## Table: Young's modulus, band gap and elastic constant C12 for crystals with the half-Heusler structure that contain antimony

Here we collect 8 crystals with the half-Heusler structure that contain antimony and their Young's modulus, band gap and elastic constant C12. Every value was calculated with LDA, using GPAW.

| crystal | Young's modulus (GPa) | band gap (eV) | C12 (GPa) |
|---|---|---|---|
| TiIrSb | 185 | 0.803 | 141.59 |
| LuPdSb | 138 | 0.201 | 83.65 |
| TaFeSb | 260 | 0.852 | 118.36 |
| ScPtSb | 159 | 0.685 | 100.26 |
| YPtSb | 144 | 0.502 | 81.38 |
| ScNiSb | 194 | 0.288 | 69.57 |
| ScPdSb | 141 | 0.320 | 92.27 |
| TiRhSb | 165 | 0.737 | 130.11 |

The largest band gap in the table belongs to TaFeSb (0.852 eV), the smallest band gap to LuPdSb (0.201 eV). On the whole, the band gap and the elastic constant C12 go up together: a larger band gap tends to come with a higher elastic constant C12. The trend breaks for TaFeSb and TiIrSb. TaFeSb has a band gap of 0.852 eV and TiIrSb one of 0.803 eV, yet the elastic constant C12 is 118.36 GPa for TaFeSb and 141.59 GPa for TiIrSb, so lower for TaFeSb. The band gap increases steadily as we step down the group: ScNiSb 0.288 eV, ScPdSb 0.320 eV, ScPtSb 0.685 eV.